Memo on density of states near the Fermi level and work function of films with (010) faces

I ran PBE calculations in PySCF 2.15.1 for 17 films with (010) faces and collected their density of states near the Fermi level and work function in the table below. The crystal structures were relaxed beforehand with PBEsol.

```
crystal,crystal structure,film,DOS within 0.2 eV of the Fermi level (states/eV per atom),work function (eV)
AgPt2Ir(010),–,"8 Å, Ag at the surface",1.09,4.9
HfIn(010),Pnma,8.2 Å,1.03,4.2
TaNbAsP(010),Imm2,5.1 Å,0.93,4.5
HfTaSi(010),Ima2,9.5 Å,0.83,3.5
Co3Te4Se2(010),–,"9 Å, Se at the surface",0.83,4.9
NbW(010),Cmmm,11.3 Å,0.78,4.6
NbWSi4(010),P2_1/m,4.6 Å,0.77,4.4
WMo(010),Cmmm,11.1 Å,0.73,4.8
CoTe2(010),–,"9 Å, Te at the surface",0.65,4.7
Pt2Ge3Pb(010),–,"12 Å, Pb at the surface",0.51,4.0
PdPtSi2(010),Pmc2_1,6.0 Å,0.50,5.0
PtGe2(010),–,"12 Å, Ge at the surface",0.44,4.4
WMoSi4(010),Cmmm,11.7 Å,0.41,4.6
PdPtGe2(010),Pmn2_1,11.4 Å,0.32,4.4
AuSe(010),C2/m,7.5 Å,0.25,4.9
MoP2(010),Cmc2_1,11.1 Å,0.24,4.9
Si2Ge3Pb(010),Imm2,18.4 Å,0.16,4.4
```

I see no clear relation between work function and density of states near the Fermi level in this table. I find the highest density of states near the Fermi level for AgPt2Ir(010), 1.09 states/eV per atom, and the lowest density of states near the Fermi level for Si2Ge3Pb(010), 0.16 states/eV per atom.